Table of minimum direct gap and bulk modulus for crystals that contain oxygen

For each of 8 crystals that contain oxygen, the table gives the minimum direct gap and bulk modulus as calculated with r2SCAN in VASP.

| crystal | minimum direct gap (eV) | bulk modulus (GPa) |
|---|---|---|
| AgNbO3 (C2/m) | 2.1 | 67.10 |
| Al2O3 (C2/m) | 5.9 | 207.41 |
| ZrO2 (fluorite) | 4.3 | 257.13 |
| CdO (wurtzite) | 0.2 | 100.58 |
| Ca2NbAlO6 (Fm-3m) | 3.5 | 191.76 |
| Mg3ZnO4 (Pm-3m) | 4.3 | 175.98 |
| Au2O (Pn-3m) | 0.2 | 114.57 |
| Mg4SiSnO8 (F-43m) | 4.0 | 169.08 |

Where the bulk modulus is higher, the minimum direct gap is mostly larger too. Against this trend, Au2O has a minimum direct gap of 0.2 eV, which is smaller than the 2.1 eV of AgNbO3, although its bulk modulus of 114.57 GPa is higher than the 67.10 GPa of AgNbO3.